### Computed density of states near the Fermi level, work function and mean nearest-neighbour distance across films with (010) faces

So far, 12 films with (010) faces have been calculated with AM05 in SIESTA 5.4.2, and their density of states near the Fermi level, work function and mean nearest-neighbour distance are listed in the table.

| crystal | crystal structure | film | DOS within 0.2 eV of the Fermi level (states/eV per atom) | work function (eV) | mean nearest-neighbour distance (Å) |
|---|---|---|---|---|---|
| TaNb(010) | Cmme | 7.0 Å | 1.4 | 4.3 | 2.781 |
| VNi2(010) | – | 7 Å, V at the surface | 1.3 | 4.0 | 2.428 |
| VCrNi4(010) | – | 7 Å, Cr at the surface | 1.3 | 4.1 | 2.407 |
| VNi4Mo(010) | – | 7 Å, Mo at the surface | 1.3 | 4.2 | 2.465 |
| TiMoSi2(010) | – | 8 Å, Mo at the surface | 0.9 | 4.0 | 2.640 |
| TiSi(010) | – | 8 Å, Ti at the surface | 0.8 | 3.3 | 2.641 |
| HfTiSi2(010) | – | 8 Å, Hf at the surface | 0.7 | 3.1 | 2.643 |
| TiTaSi2(010) | – | 8 Å, Ta at the surface | 0.7 | 3.6 | 2.641 |
| Ag3O4(010) | – | 9 Å, O at the surface | 0.6 | 6.0 | 2.031 |
| NiCu2Sn(010) | P2_1/m | 8.6 Å | 0.5 | 4.5 | 2.545 |
| Ag3NO3(010) | – | 9 Å, N at the surface | 0.5 | 5.4 | 2.024 |
| PtSi(010) | Pnma | 7.3 Å | 0.4 | 4.8 | 2.381 |

Crystals with a larger mean nearest-neighbour distance mostly have a smaller work function, though not in every case. Against this trend, TaNb(010) has a larger mean nearest-neighbour distance than VNi2(010) (2.781 Å and 2.428 Å), but its work function of 4.3 eV is larger than the 4.0 eV of VNi2(010). Ranked by mean nearest-neighbour distance, TaNb(010) stands at the top with 2.781 Å and Ag3NO3(010) at the bottom with 2.024 Å.